**Point defects in crystals that contain silicon, calculated change in volume per atom and distance to the site's neighbours**

Calculated values (PET-OMat-S, UPET 0.3.1) of the change in volume per atom and distance to the site's neighbours for 8 point defects in crystals that contain silicon follow.

| crystal | crystal structure | defect | change in volume (%) | mean distance to neighbours (Å) |
|---|---|---|---|---|
| TiNiSi2 | P4/mmm | 25% Pd | 3.1 | 2.7150 |
| SiO2 | P3_121 | 16.7% Sb | 6.7 | 2.0040 |
| Si13Sn | R3 | B-doped, cell of 28 atoms | −2.9 | 2.1285 |
| SiGe5Sn2 | I-4 | B-doped, cell of 32 atoms | −3.0 | 2.1531 |
| Pd3PtSi2Ge2 | Pm | 25% Sn | 2.8 | 2.7721 |
| Si3C2 | Cm | 4.17% B | −1.9 | 1.6452 |
| Mg4SiGe | P4/mmm | Li-doped, cell of 24 atoms | −0.5 | 2.7583 |
| Si3Ge7 | R3m | Bi-doped, cell of 30 atoms | 3.3 | 2.7388 |

Distance to the site's neighbours ranges from 1.6452 Å for Si3C2 with 4.17% B to 2.7721 Å for Pd3PtSi2Ge2 with 25% Sn. Sorting by change in volume per atom gives no recognisable order in distance to the site's neighbours.